The table lists the defect formation energy and gap between filled and empty levels of 11 point defects in crystals that contain tin, calculated with r2SCAN+D3(BJ) in the unnamed plane-wave code.

| crystal | crystal structure | defect | defect formation energy (eV) | gap between filled and empty levels (eV) |
|---|---|---|---|---|
| Al4SnO8 | C2/m | Al vacancy (4-fold site), cell of 38 atoms | 13.111 | 0.7 |
| SiGe3Sn2N8 | R3m | Sn vacancy (4-fold site), cell of 27 atoms | 8.060 | 0.0 |
| SnPbO3 | Cmcm | Sn vacancy, cell of 29 atoms | 8.056 | 1.0 |
| TiSnS4 | P-3m1 | Ti vacancy, cell of 23 atoms | 5.863 | 1.3 |
| Sc2Au2GeSn | P-4m2 | Sn interstitial, cell of 25 atoms | 2.477 | 0.0 |
| Sn2SeS3 | P-3m1 | Se-on-Sn antisite (next to 4 S and 2 Se), cell of 36 atoms | 2.376 | 1.5 |
| Si3SnC4 | P-43m | Sn-on-Si antisite, cell of 64 atoms | 2.366 | 2.0 |
| HfSn3S8 | Cm | S vacancy (site 1 of 8), cell of 23 atoms | 2.115 | 0.0 |
| Hf2SnSe3S3 | P3m1 | Se-on-S antisite (site 1 of 3), cell of 63 atoms | 0.507 | 0.5 |
| Ti2Sn3Se4S6 | P3m1 | Se-on-S antisite (site 4 of 6), cell of 45 atoms | 0.299 | 0.3 |
| TiSnSeS3 | P3m1 | Ti-on-Sn antisite (next to 6 S), cell of 36 atoms | -2.400 | 0.0 |

In this table, the defect formation energy and the gap between filled and empty levels show no clear relation. A mean defect formation energy of 0.196 eV is found for the 4 crystals that contain selenium, while the other crystals average 6.007 eV. All defects are neutral. Their energies refer to atoms exchanged with the pure elements.